We calculated the density and Young's modulus of 9 crystals that contain arsenic with RPBE in GPAW 26.7.0, and the table collects the results.

| crystal | structure | density (g/cm³) | Young's modulus (GPa) |
|---|---|---|---|
| Al2AsP | R3m | 2.927 | 107.04 |
| Al3As2P | P3m1 | 3.130 | 103.92 |
| Al2GaAs3 | P3m1 | 3.970 | 97.12 |
| GaAlAs2 | P-4m2 | 4.197 | 96.37 |
| Si3As4 | P-43m | 4.002 | 89.85 |
| Al2InAs3 | P3m1 | 4.181 | 84.22 |
| Al2SbAs | P-4m2 | 3.805 | 82.78 |
| Ge3As4 | P-43m | 4.934 | 66.74 |
| InAs | rock salt | 6.476 | 65.00 |

Of all entries, Al2AsP has the highest Young's modulus (107.04 GPa) and InAs has the lowest (65.00 GPa). The Young's modulus and the density tend to move in opposite directions: a higher Young's modulus usually means a lower density. For GaAlAs2 and Al2SbAs, the Young's modulus is 96.37 GPa and 82.78 GPa, and the density is 4.197 g/cm³ and 3.805 g/cm³. Here the crystal with the higher Young's modulus has the higher density, against the tendency. Of the crystals listed, 6 contain aluminium. Their mean Young's modulus is 95.24 GPa, compared with 73.86 GPa for the others.